For 7 crystals of space group P-1 that contain oxygen, we calculated the lattice parameter a, band gap and lattice parameter b with r2SCAN+rVV10 in VASP, and the results are collected in the table below. The mean atomic mass is not a calculated quantity but follows directly from the chemical formula.

```
crystal,mean atomic mass (u),a (Å),band gap (eV),b (Å)
H2C6S2I2O,31.38,6.846,0.00,7.4350
K4PbO4,47.51,6.568,2.09,6.5664
K4TiO4,29.81,6.335,3.72,6.4146
Sn5PbO8,66.34,4.901,1.47,5.8642
SnPb5O8,91.62,5.181,2.83,5.8031
GePb5O8,88.33,5.229,2.63,5.4568
SiPb5O8,85.15,5.162,2.56,5.3562
```

There is a clear tendency for the lattice parameter a to be larger in crystals whose lattice parameter b is larger. Exceptions do occur. Sn5PbO8 has a larger lattice parameter b than GePb5O8 (5.8642 Å against 5.4568 Å), yet its lattice parameter a is smaller (4.901 Å against 5.229 Å). At 7.4350 Å, the lattice parameter b of H2C6S2I2O is the largest in the table. That of SiPb5O8, 5.3562 Å, is the smallest. Down the group, the lattice parameter b increases monotonically (SiPb5O8 5.3562 Å, GePb5O8 5.4568 Å, SnPb5O8 5.8031 Å).